The following table gathers the maximum atomic spin moment, basal-plane product of resistivity and mean free path, degree of spin polarisation near the Fermi level and Fermi velocity of 7 crystals of space group P3m1. All values come from calculations with PBEsol, carried out in VASP 6.6.1.

<table>
<tr><th>crystal</th><th>max. spin moment of an atom (μB)</th><th>basal-plane product of resistivity and mean free path (×10⁻¹⁶ Ω m²)</th><th>degree of spin polarisation (%)</th><th>mean Fermi velocity (×10⁵ m/s)</th></tr>
<tr><td>CoNi2Pd</td><td>1.818</td><td>5.466</td><td>75</td><td>2.4</td></tr>
<tr><td>CoNiPd</td><td>1.819</td><td>5.023</td><td>72</td><td>3.0</td></tr>
<tr><td>CoNiPt</td><td>1.821</td><td>5.064</td><td>70</td><td>3.3</td></tr>
<tr><td>CoNi2Cu</td><td>1.625</td><td>5.649</td><td>68</td><td>2.6</td></tr>
<tr><td>CoNi2Ru</td><td>1.391</td><td>5.364</td><td>34</td><td>2.5</td></tr>
<tr><td>HfCrC</td><td>0.680</td><td>9.416</td><td>21</td><td>2.0</td></tr>
<tr><td>Co2RhIr</td><td>1.686</td><td>5.946</td><td>2</td><td>3.5</td></tr>
</table>

In the table, HfCrC has the largest basal-plane product of resistivity and mean free path and CoNiPd the smallest, with values of 9.416 ×10⁻¹⁶ Ω m² and 5.023 ×10⁻¹⁶ Ω m² respectively. On the whole, crystals with a larger maximum atomic spin moment tend to have a smaller basal-plane product of resistivity and mean free path, although the trend is not without exceptions. The tendency does not hold for Co2RhIr and CoNi2Ru. With a larger maximum atomic spin moment (1.686 μB against 1.391 μB), Co2RhIr still has a larger basal-plane product of resistivity and mean free path (5.946 ×10⁻¹⁶ Ω m² against 5.364 ×10⁻¹⁶ Ω m²).